**Crystals of four elements: mean nearest-neighbour distance and density**

The table below lists mean nearest-neighbour distance and density for 16 crystals of four elements, calculated with PBEsol in VASP. Unlike the other columns, the mean atomic mass is taken from the formula rather than calculated.

| crystal | structure | mean nearest-neighbour distance (Å) | mean atomic mass (u) | density (g/cm³) |
|---|---|---|---|---|
| TiTa2NbO8 | Immm | 2.01 | 53 | 7.654 |
| Al5InAg6O12 | P-31m | 1.98 | 45 | 6.549 |
| AlAgTeS | Cc | 2.42 | 74 | 4.914 |
| NbInTe2O2 | P2_1 | 2.27 | 82 | 6.663 |
| La2ScAlO6 | Pm | 1.99 | 45 | 4.983 |
| Ni3PdSiGe3 | Pm | 2.34 | 66 | 8.126 |
| BaHf2PbS6 | P4/mmm | 2.66 | 89 | 6.226 |
| MgScHC | P4/mmm | 2.15 | 21 | 2.981 |
| V2Ga2Fe3Co | R3m | 2.44 | 58 | 8.601 |
| CdCu3Sn2O8 | Imm2 | 2.02 | 48 | 6.526 |
| Rb2TlWF6 | Fm-3m | 2.34 | 67 | 5.572 |
| In2Sb2Te3S3 | Cm | 2.68 | 95 | 5.769 |
| CoIr2RuSi8 | Cmmm | 2.35 | 64 | 7.363 |
| LaGaTe2H2 | Pmm2 | 2.36 | 78 | 6.309 |
| CuRh2N2Cl2 | R3m | 2.05 | 53 | 6.383 |
| Si2Ge3Sn2C | Amm2 | 2.26 | 65 | 5.115 |

Of all entries, In2Sb2Te3S3 shows the largest mean nearest-neighbour distance (2.68 Å) and Al5InAg6O12 the smallest (1.98 Å). In most pairs of crystals, the one with the larger mean nearest-neighbour distance also has the higher mean atomic mass. Compare V2Ga2Fe3Co and NbInTe2O2: mean nearest-neighbour distance 2.44 Å and 2.27 Å, mean atomic mass 58 u and 82 u. Here the crystal with the larger mean nearest-neighbour distance has the lower mean atomic mass, against the trend. MgScHC likewise does not follow the pattern when set beside TiTa2NbO8. With 2.15 Å against 2.01 Å, its mean nearest-neighbour distance is larger, while its mean atomic mass is lower: 21 u for MgScHC and 53 u for TiTa2NbO8.